Calculated values of the density and volume per atom for 9 crystals that contain oxygen are summarized below. The calculations used SevenNet-0 as implemented in SevenNet. The mean atomic mass in the table is not a result of the calculations but follows directly from the formula.

```
crystal    structure  density (g/cm³)  volume per atom (Å³)  mean atomic mass (u)
Ti4MnFeO8      F-43m            4.484                 11.38                    31
WMoSi2O8        Immm            6.502                  9.87                    39
BaSrTi2O6       Amm2            5.337                 12.96                    42
VBiO3            R3m            7.578                 13.49                    62
FeSnBi2O6         Cm            7.739                 14.77                    69
Hf3SiO8         P2/m            8.348                 11.46                    58
TeO2          rutile            5.982                 14.77                    53
Ta3MoO8           Cm            7.503                 14.14                    64
MoO2        P4_2/mnm            5.809                 12.19                    43
```

The mean atomic mass and the volume per atom broadly rise together: a higher mean atomic mass usually goes with a larger volume per atom. Compared with TeO2, VBiO3 has a higher mean atomic mass (62 u versus 53 u) but a volume per atom that is smaller (13.49 Å³ versus 14.77 Å³), contrary to the general tendency.